### Crystals of space group P4/nbm: density and lattice parameter a

Calculations with PET-OMat-S, run in UPET 0.3.1, supply the density and lattice parameter a of the 7 crystals of space group P4/nbm in the table. The mean atomic mass in the table follows from the formula and not from the calculations.

<table>
<tr><th>crystal</th><th>density (g/cm³)</th><th>mean atomic mass (u)</th><th>a (Å)</th></tr>
<tr><td>MnFeB</td><td>7.6</td><td>40.5</td><td>5.0619</td></tr>
<tr><td>ZrTiO4</td><td>5.2</td><td>33.8</td><td>5.1356</td></tr>
<tr><td>PtSi4</td><td>6.6</td><td>61.5</td><td>5.6793</td></tr>
<tr><td>ZrTiS4</td><td>3.7</td><td>44.6</td><td>6.3091</td></tr>
<tr><td>PtBi4</td><td>12.0</td><td>206.2</td><td>6.8252</td></tr>
<tr><td>SrAlGaS4</td><td>3.1</td><td>44.7</td><td>7.5386</td></tr>
<tr><td>SrAlGaSe4</td><td>4.3</td><td>71.5</td><td>7.8738</td></tr>
</table>

Crystals with a larger lattice parameter a tend to have a higher mean atomic mass as well. ZrTiO4 and MnFeB run against this trend: ZrTiO4 has the larger lattice parameter a (5.1356 Å against 5.0619 Å), yet its mean atomic mass is lower, 33.8 u against 40.5 u. SrAlGaSe4 has the largest lattice parameter a in the table, 7.8738 Å, and MnFeB the smallest, 5.0619 Å.